Below are PBEsol results for 9 crystals of space group C2/c that contain tungsten. The calculations were run in VASP 6.6.1 and give the lattice parameter b and density of each crystal.

```
crystal     b (Å)  density (g/cm³)
TaW2Mo     8.9510             16.7
TiTa2W     9.1062             14.8
VWN2       9.6363             11.8
AlHgW2O8  11.4228              8.7
GaCuW2O8  11.3368              8.1
InCuW2O8  11.6336              8.1
AlAgW2O8  11.4926              7.8
AlCuW2O8  11.2172              7.8
LiInW2O8  11.6461              7.4
```

Of all crystals listed, LiInW2O8 has the largest lattice parameter b (11.6461 Å). TaW2Mo has the smallest lattice parameter b (8.9510 Å). The density generally decreases with increasing lattice parameter b. This holds for most, though not necessarily all, of the crystals. An example against the trend is AlHgW2O8. Its lattice parameter b of 11.4228 Å exceeds the 11.2172 Å of AlCuW2O8. Its density of 8.7 g/cm³ is nonetheless higher than that of AlCuW2O8, which is 7.8 g/cm³. Of the crystals listed, 6 contain oxygen. These have a mean lattice parameter b of 11.4582 Å, compared with 9.2312 Å for the remainder. The series AlCuW2O8 11.2172 Å, GaCuW2O8 11.3368 Å, InCuW2O8 11.6336 Å differs only in one element, taken from successive rows of one group. Each step down the group raises the lattice parameter b.

Some of these crystals exist only on paper. Calculations of this kind do not show whether all of them can be made.